## Results for point defects in crystals that contain oxygen: distance to the site's neighbours and change in volume per atom

We calculated the distance to the site's neighbours and change in volume per atom of 8 point defects in crystals that contain oxygen with TM, using VASP, and collected the results in this table.

| crystal | crystal structure | defect | mean distance to neighbours (Å) | change in volume (%) |
|---|---|---|---|---|
| WO3 | P6/mmm | 11.1% Si | 1.78 | 0.493 |
| CoPtO2 | R-3m | Ge-doped, cell of 28 atoms | 1.91 | 1.711 |
| SrTiO3 | cubic perovskite | W-doped, cell of 40 atoms | 1.95 | 0.957 |
| SrBi2O6 | P-31m | Ti-doped, cell of 27 atoms | 1.98 | −2.387 |
| Ta2O5 | Cmmm | Au-doped, cell of 28 atoms | 1.99 | −0.121 |
| LiNbO2 | P6_3/mmc | 12.5% Na | 2.20 | 2.193 |
| Bi2SeO2 | I4/mmm | 10% In | 2.27 | −1.161 |
| HfSiO4 | I4_1/amd | Na-doped, cell of 36 atoms | 2.35 | 2.142 |

- The change in volume per atom doesn't follow the distance to the site's neighbours in any obvious pattern across this table.
- Ti-doped SrBi2O6 and Au-doped Ta2O5 have nearly the same distance to the site's neighbours (1.98 Å and 1.99 Å), but clearly different values of change in volume per atom: −2.387 % and −0.121 %.
- The largest distance to the site's neighbours in the table belongs to Na-doped HfSiO4, at 2.35 Å, and the smallest distance to the site's neighbours belongs to WO3 with 11.1% Si, at 1.78 Å.